For 6 crystals of space group P4/mmm, the mean nearest-neighbour distance, basal-plane product of resistivity and mean free path and Drude plasma energy were calculated with RPBE using VASP, and the results are collected below. The mean atomic mass needs no calculation, since the formula alone fixes it.

```json
[
  {"crystal": "AuPt", "mean nearest-neighbour distance (Å)": 2.8680, "basal-plane product of resistivity and mean free path (×10⁻¹⁶ Ω m²)": 7.53, "Drude plasma energy (eV)": 6.5, "mean atomic mass (u)": 196},
  {"crystal": "HfNbC2", "mean nearest-neighbour distance (Å)": 2.2833, "basal-plane product of resistivity and mean free path (×10⁻¹⁶ Ω m²)": 11.02, "Drude plasma energy (eV)": 5.9, "mean atomic mass (u)": 74},
  {"crystal": "TiAl", "mean nearest-neighbour distance (Å)": 2.8420, "basal-plane product of resistivity and mean free path (×10⁻¹⁶ Ω m²)": 8.41, "Drude plasma energy (eV)": 4.8, "mean atomic mass (u)": 37},
  {"crystal": "Al2RhIr", "mean nearest-neighbour distance (Å)": 2.6152, "basal-plane product of resistivity and mean free path (×10⁻¹⁶ Ω m²)": 19.30, "Drude plasma energy (eV)": 4.4, "mean atomic mass (u)": 87},
  {"crystal": "HfTiC2", "mean nearest-neighbour distance (Å)": 2.2631, "basal-plane product of resistivity and mean free path (×10⁻¹⁶ Ω m²)": 26.72, "Drude plasma energy (eV)": 3.5, "mean atomic mass (u)": 63},
  {"crystal": "ZrHfC2", "mean nearest-neighbour distance (Å)": 2.3515, "basal-plane product of resistivity and mean free path (×10⁻¹⁶ Ω m²)": 33.08, "Drude plasma energy (eV)": 3.1, "mean atomic mass (u)": 73}
]
```

The basal-plane product of resistivity and mean free path ranges from 7.53 ×10⁻¹⁶ Ω m² for AuPt up to 33.08 ×10⁻¹⁶ Ω m² for ZrHfC2. In general, where the basal-plane product of resistivity and mean free path is larger, the Drude plasma energy is lower, with some exceptions.

HfNbC2 and TiAl go against this: HfNbC2 has a basal-plane product of resistivity and mean free path of 11.02 ×10⁻¹⁶ Ω m² and TiAl one of 8.41 ×10⁻¹⁶ Ω m², but the Drude plasma energy is 5.9 eV for HfNbC2 and 4.8 eV for TiAl, so that of HfNbC2 is higher. Splitting the table helps here: 3 crystals contain carbon, with a mean basal-plane product of resistivity and mean free path of 23.61 ×10⁻¹⁶ Ω m², against 11.75 ×10⁻¹⁶ Ω m² for the others.